## Table of gap between filled and empty levels and maximum atomic spin moment for point defects in crystals that contain strontium

Listed here are the gap between filled and empty levels and maximum atomic spin moment of 8 point defects in crystals that contain strontium. Each value was computed with PBE in VASP. The geometries come from an earlier relaxation with PBEsol.

| crystal | crystal structure | defect | gap between filled and empty levels (eV) | max. spin moment of an atom (μB) |
|---|---|---|---|---|
| Sr2LaRuO6 | R-3 | Hf-doped, cell of 40 atoms | 0.000 | 1.94 |
| SrSb2O6 | P-31m | Sb vacancy, cell of 26 atoms | 0.360 | 0.57 |
| SrCaF4 | R-3m | In-doped, −1.5% biaxial strain in the (0001) plane, cell of 24 atoms | 0.147 | 0.49 |
| SrCrO4 | P2_1/c | Y-doped, cell of 24 atoms | 0.000 | 0.46 |
| SrTiO3 | P4/mmm | 5.56% N, +1% biaxial strain in the (001) plane | 0.303 | 0.43 |
| SrBi2Te4 | – | Bi vacancy, sheet, cell of 27 atoms | 0.250 | 0.36 |
| Ba3Sr3P4O16 | C2/m | Cl-doped, cell of 26 atoms | 1.092 | 0.27 |
| BaSr2O3 | P-3m1 | Sr vacancy, cell of 23 atoms | 0.000 | 0.19 |

The gap between filled and empty levels and the maximum atomic spin moment show no clear relation here.